**Crystals that contain copper and their calculated minimum optical phonon frequency and formation energy**

The minimum optical phonon frequency and formation energy given here for 8 crystals that contain copper were obtained by calculation, with AM05 as the method and SIESTA 5.4.2 as the code. The mean atomic mass listed here is derived from the formula, not computed by the workflow.

| crystal | structure | min. optical phonon at Γ (cm⁻¹) | mean atomic mass (u) | formation energy (eV/atom) |
|---|---|---|---|---|
| TlCu2Br3 | Cmcm | 20.6 | 95.20 | -0.460 |
| CdCuO2 | P4/mmm | -169.8 | 51.99 | -0.806 |
| In2Cu | antifluorite | 127.1 | 97.73 | 0.036 |
| CuInS2 | I-42d | 73.0 | 60.62 | -0.456 |
| ZnAl4Cu | I422 | 126.2 | 39.48 | -0.045 |
| NaSc2CuTe4 | P4/mmm | -59.2 | 85.86 | -0.749 |
| InCu2Sb | P-6m2 | 112.6 | 90.92 | 0.068 |
| Cu3Ag | Cu3Au type | 151.0 | 74.63 | 0.095 |

In general, a higher formation energy goes along with a higher minimum optical phonon frequency in these crystals, with some exceptions. A counterexample appears with InCu2Sb and In2Cu: with 0.068 eV/atom against 0.036 eV/atom, InCu2Sb has the higher formation energy, and still its minimum optical phonon frequency is lower, at 112.6 cm⁻¹ compared with 127.1 cm⁻¹. The highest minimum optical phonon frequency in this set belongs to Cu3Ag (151.0 cm⁻¹), and the lowest minimum optical phonon frequency belongs to CdCuO2 (-169.8 cm⁻¹).

In the phonon table, a negative frequency stands for an imaginary one, which means that the structure is not stable in this form.